## Calculated defect formation energy and density of states near the Fermi level of carbon vacancies

This table collects our PBEsol results for the defect formation energy and density of states near the Fermi level of 9 carbon vacancies. We run all calculations in Quantum ESPRESSO.

```
crystal,crystal structure,defect,defect formation energy (eV),DOS within 0.4 eV of the Fermi level (states/eV per atom)
Hf4C3N,R-3m,"C vacancy (site 1 of 2), cell of 31 atoms",1.979,0.2
TiNbC,P3m1,"C vacancy, cell of 26 atoms",2.384,0.8
NbC,rock salt,"C vacancy, cell of 53 atoms",-1.202,0.4
Nb2CN,R-3m,"C vacancy, cell of 27 atoms",0.969,0.4
TaNb2CN2,P-6m2,"C vacancy, +1.5% biaxial strain in the (0001) plane, cell of 23 atoms",2.122,0.3
Cr2GaC,P6_3/mmc,"C vacancy, cell of 31 atoms",0.896,0.8
TaNbCN,R3m,"C vacancy, cell of 27 atoms",1.058,0.3
TiTa3Nb2C3,Cm,"C vacancy (next to 1 Nb and 5 Ta), cell of 26 atoms",2.896,0.5
ZrNb3C2N2,P3m1,"C vacancy (next to 3 Nb and 3 Zr), cell of 31 atoms",1.462,0.4
```

The defect formation energy is highest for the C vacancy in TiTa3Nb2C3, at 2.896 eV, and lowest for the C vacancy in NbC, at -1.202 eV. We find no clear link between defect formation energy and density of states near the Fermi level here.

The defects carry no charge, and the energies assume exchange of atoms with the pure elements.